# Computed band gap, density, lattice parameter a and density of states near the Fermi level for selected crystals with the cubic perovskite structure

Using VASP with AM05, the band gap, density, lattice parameter a and density of states near the Fermi level were calculated for each of 9 crystals with the cubic perovskite structure, and the table records the results.

```
crystal  band gap (eV)  density (g/cm³)  a (Å)  DOS within 0.2 eV of the Fermi level (states/eV per atom)
AlGaO3            0.00            4.998  3.636                                                      0.419
NbPbO3            0.00            8.638  4.060                                                      0.399
LaVO3             0.00            6.947  3.845                                                      0.542
SrTaO3            0.00            8.064  4.025                                                      0.225
BaTaO3            0.00            8.996  4.074                                                      0.226
SrNbO3            0.00            5.837  4.021                                                      0.235
LaCoO3            0.00            7.565  3.779                                                      0.861
PaBaO3            0.00            7.875  4.445                                                      0.769
BaRuO3            0.00            7.512  3.986                                                      0.765
```

When the crystals were compared by density and by lattice parameter a, a higher density was mostly matched by a larger lattice parameter a. For LaCoO3 compared with SrNbO3, the tendency was reversed. The density was 7.565 g/cm³ against 5.837 g/cm³, while the lattice parameter a was 3.779 Å against 4.021 Å, so LaCoO3 had the higher density and still the smaller lattice parameter a. The largest lattice parameter a in the table belonged to PaBaO3, at 4.445 Å, while AlGaO3 had the smallest lattice parameter a, at 3.636 Å.